We calculated the band gaps of 15 crystals that contain potassium. The method was HSE06. The calculations ran in VASP. The structures used here come from an earlier relaxation with PBEsol. The mean atomic mass comes from the formula alone. No calculation was needed for it.

| crystal | structure | mean atomic mass (u) | band gap (eV) |
|---|---|---|---|
| K5AgSe3 | P-62m | 60 | 1.9 |
| K6SeS2 | I4/mmm | 42 | 3.2 |
| KTi2AlO6 | Amm2 | 26 | 4.6 |
| KVF3 | cubic perovskite | 29 | 3.1 |
| K2PbO3 | Cmcm | 56 | 2.6 |
| KLaHfTiO6 | Pm | 50 | 3.8 |
| K6I3N | Fm-3m | 63 | 0.6 |
| K2AuP | Cmcm | 77 | 1.5 |
| KPdF3 | cubic perovskite | 41 | 0.0 |
| K3As | Fm-3m | 48 | 1.4 |
| KCaF3 | cubic perovskite | 27 | 8.4 |
| K2Si4O9 | P-1 | 22 | 6.2 |
| KTaO3 | cubic perovskite | 54 | 3.5 |
| KNaGa2Te4 | I422 | 89 | 1.1 |
| K2NaInF6 | Fm-3m | 33 | 7.6 |

KCaF3 has the largest band gap, with 8.4 eV. KPdF3 has the smallest, with 0.0 eV. Compare the mean atomic mass with the band gap. Where the mean atomic mass is higher, the band gap tends to be smaller. Compare K5AgSe3 with KPdF3. K5AgSe3 has a mean atomic mass of 60 u, KPdF3 one of 41 u. Still, K5AgSe3 has a larger band gap, with 1.9 eV against 0.0 eV.